Calculations with Quantum ESPRESSO at the LDA level yielded the change in volume per atom, distance to the site's neighbours and density of states near the Fermi level reported below for 9 point defects in crystals that contain carbon.

```
crystal    crystal structure                      defect  change in volume (%)  mean distance to neighbours (Å)  DOS within 0.4 eV of the Fermi level (states/eV per atom)
Si2GeC                    Cm                     11.1% B                   0.6                            1.978                                                       0.11
HfC                rock salt   N-doped, cell of 32 atoms                  −0.4                            2.288                                                       0.15
Nb2CO                  P-62m                    5.56% Hf                   0.4                            2.192                                                       0.17
HfTiC2                  R-3m  Ag-doped, cell of 28 atoms                   1.1                            2.256                                                       0.22
Ta4NbC5                 R-3m                      25% Hf                   2.0                            2.264                                                       0.29
HfNbCN                   R3m                       25% O                   0.7                            2.332                                                       0.29
ZrVC2                 P4/mmm   P-doped, cell of 32 atoms                   3.0                            2.394                                                       0.42
Ti2Nb2CN3             I4/mmm   P-doped, cell of 32 atoms                   3.3                            2.340                                                       0.42
VC                 rock salt                    6.25% Ti                   0.7                            2.072                                                       0.51
```

The change in volume per atom ranges from −0.4 % for N-doped HfC to 3.3 % for P-doped Ti2Nb2CN3. Across the table, the change in volume per atom generally follows the density of states near the Fermi level: where the density of states near the Fermi level is higher, the change in volume per atom is usually larger too.

This trend does not hold for every pair, however. Of VC with 6.25% Ti and Ta4NbC5 with 25% Hf, VC with 6.25% Ti has the higher density of states near the Fermi level (0.51 states/eV per atom against 0.29 states/eV per atom), yet its change in volume per atom (0.7 %) is smaller than that of Ta4NbC5 with 25% Hf (2.0 %). A mean change in volume per atom of 0.5 % is found for the 3 crystals that contain hafnium, against 1.7 % for the remaining crystals.